Calculated Debye temperature, longitudinal speed of sound and formation energy of crystals of four elements

The table below lists the Debye temperature, longitudinal speed of sound and formation energy of 6 crystals of four elements, and every value in it was calculated with PBE in VASP.

| crystal | structure | elastic Debye temperature (K) | longitudinal speed of sound (km/s) | formation energy (eV/atom) |
|---|---|---|---|---|
| ZnAlInSe4 | I-4 | 228 | 3.6 | −0.714 |
| BaSrZr2O6 | P4/mmm | 538 | 6.9 | −3.285 |
| CaMg2AsN | C2/m | 359 | 5.4 | −0.748 |
| TaNb2AlW4 | P4/mmm | 299 | 4.8 | 0.051 |
| Zr2TiSiO8 | I-4m2 | 583 | 8.0 | −3.160 |
| YZnAlPd | F-43m | 189 | 4.1 | −0.614 |

If we sort the table by formation energy, TaNb2AlW4 comes out on top with 0.051 eV/atom, and BaSrZr2O6 sits at the bottom with −3.285 eV/atom. In most cases, the crystal with the higher formation energy of a pair is also the one whose Debye temperature is lower, so one property tends to fall as the other rises. The comparison of TaNb2AlW4 with ZnAlInSe4 goes against the trend. Although TaNb2AlW4 has the higher formation energy of the two, 0.051 eV/atom rather than −0.714 eV/atom, its Debye temperature is higher: 299 K against 228 K. It can also help to split the table into groups. The 3 crystals that contain aluminium have a mean formation energy of −0.426 eV/atom, while the rest have a mean of −2.398 eV/atom.